## A table of formation energy and volume per atom for crystals of space group Pnma that contain boron

We calculated the formation energy and volume per atom of 20 crystals of space group Pnma that contain boron with PBE, using VASP 6.6.1, and collect the results here.

| crystal | formation energy (eV/atom) | volume per atom (Å³) |
|---|---|---|
| CoReB | -0.272 | 9.99 |
| Pr2FeB2 | -0.026 | 18.95 |
| TiB | -0.838 | 10.66 |
| V2CrB | -0.274 | 10.98 |
| NiMoB | -0.395 | 10.34 |
| YFeB2 | -0.485 | 11.57 |
| BaMn4B | 0.376 | 16.43 |
| CoB | -0.404 | 7.73 |
| TaNiB2 | -0.635 | 9.62 |
| LaVB2 | -0.054 | 15.68 |
| TiVB | -0.299 | 11.76 |
| DyErMnB2 | -0.094 | 17.13 |
| NbNiB2 | -0.619 | 9.73 |
| Tm2CoB2 | -0.210 | 16.13 |
| FeWB | -0.375 | 10.45 |
| Dy2CrBC | -0.142 | 16.88 |
| Tm2MnB2 | -0.111 | 16.69 |
| PrVB2 | -0.042 | 15.49 |
| Tm2CrB2 | 0.033 | 17.41 |
| MnCr2B | -0.185 | 10.00 |

The formation energy and the volume per atom tend to move in the same direction here, so crystals with a higher formation energy generally have a larger volume per atom. Compare CoReB and YFeB2. The formation energy is higher for CoReB (-0.272 eV/atom against -0.485 eV/atom), but the volume per atom of CoReB is smaller (9.99 Å³ against 11.57 Å³), contrary to the trend. The mean volume per atom is 16.74 Å³ for the 3 crystals that contain thulium and 12.55 Å³ for all others.